Computed maximum shift of a host atom, defect formation energy and outward shift of the neighbours for point defects in crystals that contain niobium

The table lists maximum shift of a host atom, defect formation energy and outward shift of the neighbours for 8 point defects in crystals that contain niobium, calculated with PET-OMat-S in UPET 0.3.1.

| crystal | crystal structure | defect | max. shift of a host atom (Å) | defect formation energy (eV) | mean outward shift of neighbours (Å) |
|---|---|---|---|---|---|
| Ta3NbSi4C8 | I-4m2 | Si vacancy, cell of 31 atoms | 0.27 | 2.21 | 0.248 |
| NbW2CN2 | C2 | W vacancy, cell of 23 atoms | 0.11 | 1.13 | 0.099 |
| NbCrN | P4/nmm | Cr vacancy, cell of 23 atoms | 0.04 | 2.27 | 0.033 |
| Ta2NbSi6 | C222 | Ta-on-Si antisite (next to 3 Nb, 9 Si and 2 Ta), cell of 36 atoms | 0.12 | 1.77 | 0.021 |
| TaNbAl6 | C2/m | Nb-on-Al antisite (next to 8 Al, 3 Nb and 1 Ta), cell of 24 atoms | 0.06 | 1.37 | -0.003 |
| Nb2CS | P6_3/mmc | C vacancy, cell of 31 atoms | 0.07 | 1.34 | -0.012 |
| TaNbC2 | P-6m2 | Ta-on-Nb antisite, cell of 36 atoms | 0.01 | -0.17 | -0.012 |
| YNbC2 | R-3m | Nb-on-Y antisite, cell of 28 atoms | 0.14 | -0.13 | -0.139 |

Outward shift of the neighbours ranges from -0.139 Å for the Nb-on-Y antisite in YNbC2 to 0.248 Å for the Si vacancy in Ta3NbSi4C8. A higher defect formation energy generally goes with a larger outward shift of the neighbours, though not in every case. The tendency does not hold for the Ta-on-Si antisite in Ta2NbSi6 and the W vacancy in NbW2CN2. Despite a higher defect formation energy (1.77 eV against 1.13 eV), the Ta-on-Si antisite in Ta2NbSi6 has a smaller outward shift of the neighbours, 0.021 Å against 0.099 Å. Defects are neutral, and the pure elements serve as the source and sink for exchanged atoms.